What follows is a table of 9 crystals of space group P-31m that contain oxygen, each given with its lattice parameter a, density and band gap. None of these figures was measured: they come from calculations with PBEsol, carried out in Quantum ESPRESSO.

| crystal | a (Å) | density (g/cm³) | band gap (eV) |
|---|---|---|---|
| MnP2O6 | 4.51 | 4.290 | 2.08 |
| CaAs2O6 | 4.89 | 4.516 | 3.40 |
| SrAs2O6 | 4.92 | 4.862 | 3.37 |
| CaSb2O6 | 5.28 | 5.206 | 2.81 |
| SrSb2O6 | 5.31 | 5.405 | 2.91 |
| BaSb2O6 | 5.35 | 5.537 | 3.00 |
| PdAs2O6 | 4.90 | 6.103 | 0.00 |
| CdSb2O6 | 5.28 | 6.453 | 1.52 |
| Mn6O | 4.50 | 8.361 | 0.00 |

As a rule, though not without exceptions, the density falls as the band gap rises. One departure from the rule concerns BaSb2O6 and MnP2O6. Although BaSb2O6 has the larger band gap (3.00 eV, compared with 2.08 eV), its density of 5.537 g/cm³ is higher than the 4.290 g/cm³ of MnP2O6. The sequence CaSb2O6 2.81 eV, SrSb2O6 2.91 eV, BaSb2O6 3.00 eV exchanges one element for the next one down its group, and the band gap increases steadily along the way.